Each of the 8 sheets that contain chlorine below is given with its ionisation energy, minimum direct gap and effective hole mass. These were calculated with r2SCAN+D3(BJ) in VASP.

| crystal | form | ionisation energy (eV) | minimum direct gap (eV) | hole mass (mₑ) |
|---|---|---|---|---|
| YCl3 | single layer | 8.75 | 5.6 | 2.942 |
| MgCl2 | 4 layers | 8.43 | 6.7 | 7.158 |
| CdCl2 | 2 layers | 8.35 | 4.5 | 1.391 |
| AlCl3 | 3 layers | 8.15 | 6.1 | 1.827 |
| BiClO | single layer | 7.71 | 4.0 | 0.791 |
| ZnCdBr2Cl2 | 2 layers | 7.55 | 4.1 | 0.856 |
| ZrNCl | 2 layers | 6.85 | 2.5 | 1.396 |
| GaTeCl | 3 layers | 6.81 | 2.7 | 0.336 |

Most pairs of crystals follow one pattern. The one with the larger effective hole mass also has the higher ionisation energy. One exception is ZrNCl against BiClO. ZrNCl has the larger effective hole mass (1.396 mₑ against 0.791 mₑ), but its ionisation energy is lower: 6.85 eV against 7.71 eV. MgCl2 has the largest effective hole mass in the table, 7.158 mₑ. GaTeCl has the smallest effective hole mass, 0.336 mₑ.